Mean nearest-neighbour distance, surface energy and work function in films that contain niobium

Calculations with PBE, performed in CP2K 2026.2, provide the mean nearest-neighbour distance, surface energy and work function of 9 films that contain niobium, which are shown in the table.

| crystal | crystal structure | film | mean nearest-neighbour distance (Å) | surface energy (J/m²) | work function (eV) |
|---|---|---|---|---|---|
| NbPt2(001) | Immm | 8.5 Å | 2.8009 | 2.2 | 5.230 |
| NbW2(010) | Fmmm | 4.5 Å | 2.6336 | 2.9 | 4.675 |
| NbWSi4(010) | P2_1/m | 6.9 Å | 2.5793 | 2.2 | 4.301 |
| NbSi2(0001) | P6_422 | 6.6 Å | 2.5888 | 2.3 | 4.235 |
| NbCo3(10-10) | P6_3/mmc | 9.0 Å | 2.4417 | 2.9 | 4.226 |
| NbC(110) | zinc blende | 8.6 Å | 2.0430 | 2.0 | 3.967 |
| TaNbN(100) | P4/nmm | 7.8 Å | 2.1324 | 2.4 | 3.625 |
| TaNbC(11-20) | P3m1 | 4.7 Å | 2.1038 | 3.2 | 3.547 |
| ZrTiNb2N4(010) | C2/m | 6.3 Å | 2.0663 | 2.5 | 3.317 |

As a rule, though not without exceptions, the crystals whose mean nearest-neighbour distance is larger are also those whose work function is larger. Not every pair follows this rule. With 2.1038 Å against 2.0430 Å, TaNbC(11-20) has a larger mean nearest-neighbour distance than NbC(110), but its work function is smaller: 3.547 eV compared with 3.967 eV.